# Band gap and ionisation energy in films with (110) faces

This table covers 12 films with (110) faces. It shows band gap and ionisation energy. Each value is a PBEsol result from VASP.

| crystal | crystal structure | film | band gap (eV) | ionisation energy (eV) |
|---|---|---|---|---|
| RbBr(110) | rock salt | 4.8 Å | 4.13 | 5.7 |
| SiO2(110) | rutile | 8.9 Å | 3.54 | 7.8 |
| NaI(110) | – | 11 Å, Na at the surface | 3.17 | 5.6 |
| AlAgS2(110) | I-42d | 8.0 Å | 2.07 | 6.0 |
| CsTl2I3(110) | – | 10 Å, Tl at the surface | 1.81 | 5.7 |
| Zn2TeSe(110) | – | 8 Å, Te at the surface | 1.65 | 5.0 |
| Ca2Ti2MnO8(110) | C2/m | 5.2 Å | 1.62 | 5.4 |
| ScAl2InN4(110) | Imma | 10.8 Å | 1.48 | 4.4 |
| Sc2GaN3(110) | I4/mmm | 6.6 Å | 1.24 | 3.9 |
| Zn3Se2O(110) | – | 12 Å, O at the surface | 0.43 | 5.2 |
| Hf3Sn3Te2S10(110) | – | 8 Å, Te at the surface | 0.31 | 5.6 |
| TiPtGe(110) | half-Heusler | 12.5 Å | 0.17 | 4.4 |

As a rule, a higher ionisation energy goes with a larger band gap. Some crystals may not follow it. Not every crystal fits. Hf3Sn3Te2S10(110) has a higher ionisation energy than Zn2TeSe(110) (5.6 eV against 5.0 eV), but a smaller band gap (0.31 eV against 1.65 eV). Ionisation energy spans from 3.9 eV for Sc2GaN3(110) to 7.8 eV for SiO2(110). So SiO2(110) has the highest ionisation energy and Sc2GaN3(110) the lowest ionisation energy.